For 17 crystals of space group Pmn2_1 that contain nitrogen, the density, formation energy and lattice parameter c were calculated with PBEsol using Quantum ESPRESSO, and the results are given in the following table.

<table>
<tr><th>crystal</th><th>density (g/cm³)</th><th>formation energy (eV/atom)</th><th>c (Å)</th></tr>
<tr><td>TiSiN</td><td>4.2</td><td>-0.646</td><td>5.071</td></tr>
<tr><td>HfTiN</td><td>9.8</td><td>-1.401</td><td>5.069</td></tr>
<tr><td>SiCN2</td><td>3.2</td><td>-0.142</td><td>6.153</td></tr>
<tr><td>AlBN2</td><td>3.4</td><td>-1.146</td><td>4.502</td></tr>
<tr><td>NbHN</td><td>6.5</td><td>-0.606</td><td>4.740</td></tr>
<tr><td>TiWN</td><td>11.5</td><td>-0.994</td><td>4.680</td></tr>
<tr><td>ZrTiN</td><td>6.1</td><td>-1.397</td><td>5.133</td></tr>
<tr><td>GaAlN2</td><td>4.7</td><td>-1.069</td><td>5.095</td></tr>
<tr><td>NbNF</td><td>5.5</td><td>-1.708</td><td>4.734</td></tr>
<tr><td>ScGaN2</td><td>4.7</td><td>-1.153</td><td>5.125</td></tr>
<tr><td>Ga2PN</td><td>5.0</td><td>-0.301</td><td>5.698</td></tr>
<tr><td>NbNCl</td><td>3.8</td><td>-1.067</td><td>5.004</td></tr>
<tr><td>B2PN</td><td>3.2</td><td>-0.415</td><td>4.717</td></tr>
<tr><td>NbBrN</td><td>4.7</td><td>-0.929</td><td>4.958</td></tr>
<tr><td>Ca6AsPN2</td><td>3.0</td><td>-1.157</td><td>6.603</td></tr>
<tr><td>TaWN2</td><td>13.4</td><td>-0.569</td><td>6.184</td></tr>
<tr><td>B2AsN</td><td>4.8</td><td>-0.024</td><td>4.869</td></tr>
</table>

- The lattice parameter c ranged from 4.502 Å for AlBN2 to 6.603 Å for Ca6AsPN2.
- The values did not reveal any clear connection between the density and the lattice parameter c.
- For the 3 crystals in the table that contain boron, the lattice parameter c averaged 4.696 Å. The remaining crystals averaged 5.303 Å.